What you see in the table are the defect formation energy and maximum shift of a host atom of 7 point defects in crystals that contain oxygen, calculated with MACE-MPA-0 using MACE.

| crystal | crystal structure | defect | defect formation energy (eV) | max. shift of a host atom (Å) |
|---|---|---|---|---|
| Ca3InO | Pm-3m | In vacancy, cell of 34 atoms | 1.87 | 0.078 |
| HfO2 | Pca2_1 | O vacancy (4-fold site), cell of 23 atoms | 6.40 | 0.131 |
| Ba2LiOsO6 | Fm-3m | Li-on-Os antisite, cell of 40 atoms | 6.64 | 0.198 |
| SrLaGaO4 | I4mm | Sr-on-La antisite, cell of 35 atoms | 2.32 | 0.200 |
| CsO2 | I4/mmm | Cs vacancy, −2% biaxial strain in the (001) plane, cell of 23 atoms | 2.50 | 0.462 |
| Zr2SiGeO8 | Cmm2 | O vacancy (site 4 of 4), cell of 23 atoms | 4.54 | 0.668 |
| Si2GeSnO8 | Cmm2 | O vacancy (next to 1 Ge, 1 O, 1 Si and 1 Sn), cell of 23 atoms | 3.95 | 0.800 |

Knowing the maximum shift of a host atom of a crystal here doesn't let you guess its defect formation energy. There is no clear pattern between them.

These defect energies are for neutral defects, with atoms exchanged with the pure elements.